For this exercise I calculated the lattice parameter a and density of 13 crystals of space group P4/nmm that contain tellurium with PET-OMat-S, running UPET 0.3.1, and collected the results in the table below. The mean atomic mass in the table is not a result of the calculations. It follows from the formula alone.

| crystal | a (Å) | mean atomic mass (u) | density (g/cm³) |
|---|---|---|---|
| ZrSiTe | 3.707 | 82 | 5.837 |
| ZrGeTe | 3.898 | 97 | 7.351 |
| CuBiTeO | 4.039 | 104 | 8.651 |
| SmPTe | 4.041 | 103 | 6.841 |
| ZrSnTe | 4.098 | 113 | 7.561 |
| Cd2TeSe | 4.219 | 108 | 6.773 |
| NaCuTe | 4.398 | 71 | 5.169 |
| Sn2TeSe | 4.416 | 111 | 6.066 |
| SmBiTe | 4.444 | 162 | 8.620 |
| LaTeCl | 4.552 | 101 | 5.804 |
| KCuTe | 4.614 | 77 | 4.620 |
| KLiTe | 4.851 | 58 | 3.158 |
| KNaTe | 5.079 | 63 | 2.928 |

As a rule, where the density is higher, the lattice parameter a is smaller. Not every pair fits. The lattice parameter a of SmBiTe is larger than that of ZrSiTe (4.444 Å against 3.707 Å), although the density of SmBiTe is higher (8.620 g/cm³ against 5.837 g/cm³). I split the table into the 3 crystals that contain potassium and the remaining ones. Their mean lattice parameters a are 4.848 Å and 4.181 Å. I find a steady rise in the lattice parameter a along ZrSiTe 3.707 Å, ZrGeTe 3.898 Å, ZrSnTe 4.098 Å, a series in which just one element moves down a group. The density of ZrSiTe (5.837 g/cm³) is close to that of LaTeCl (5.804 g/cm³). Their lattice parameters a, 3.707 Å and 4.552 Å, differ clearly.